Table of band gap, electron affinity, mean nearest-neighbour distance and ionisation energy for films that contain indium

VASP calculations at the r2SCAN level gave the band gap, electron affinity, mean nearest-neighbour distance and ionisation energy of the 14 films that contain indium listed here.

| crystal | crystal structure | film | band gap (eV) | electron affinity (eV) | mean nearest-neighbour distance (Å) | ionisation energy (eV) |
|---|---|---|---|---|---|---|
| InN(110) | zinc blende | 14.1 Å | 0.44 | 4.866 | 2.136 | 5.30 |
| Al2GaInSb4(010) | Cm | 6.6 Å | 0.31 | 4.671 | 2.680 | 4.99 |
| AlInO3(11-20) | R3m | 8.1 Å | 2.10 | 4.600 | 1.886 | 6.69 |
| GaInAs2(11-20) | R3m | 6.2 Å | 0.62 | 4.577 | 2.491 | 5.20 |
| GaIn2SbAs2(010) | Cm | 6.4 Å | 0.55 | 4.442 | 2.556 | 5.00 |
| In2SbAs(11-20) | P3m1 | 6.7 Å | 0.98 | 4.226 | 2.681 | 5.21 |
| GaIn2Sb3(010) | Imm2 | 13.5 Å | 0.53 | 4.106 | 2.730 | 4.63 |
| Al3InBAs5(11-20) | R3m | 7.9 Å | 1.23 | 4.087 | 2.340 | 5.32 |
| InSb(10-10) | wurtzite | 11.9 Å | 0.83 | 3.917 | 2.810 | 4.75 |
| Al2GaInN4(010) | Cm | 6.5 Å | 1.95 | 3.749 | 1.872 | 5.69 |
| Ga2InSbAs2(100) | Imm2 | 4.2 Å | 1.54 | 3.696 | 2.478 | 5.24 |
| ScAl2InN4(11-20) | P3m1 | 5.0 Å | 1.31 | 3.401 | 1.893 | 4.72 |
| ScInO3(0001) | R-3 | 9.6 Å | 3.47 | 3.067 | 2.065 | 6.54 |
| YScInN3(010) | Imm2 | 9.5 Å | 1.66 | 2.294 | 2.276 | 3.95 |

- Where the electron affinity is larger, the band gap is mostly smaller.
- AlInO3(11-20) runs against this: its electron affinity is larger than that of InSb(10-10) (4.600 eV against 3.917 eV), but its band gap is larger (2.10 eV against 0.83 eV).
- The electron affinity averages 2.921 eV over the 3 crystals that contain scandium and 4.267 eV over all others.
- The largest electron affinity belongs to InN(110), the smallest to YScInN3(010).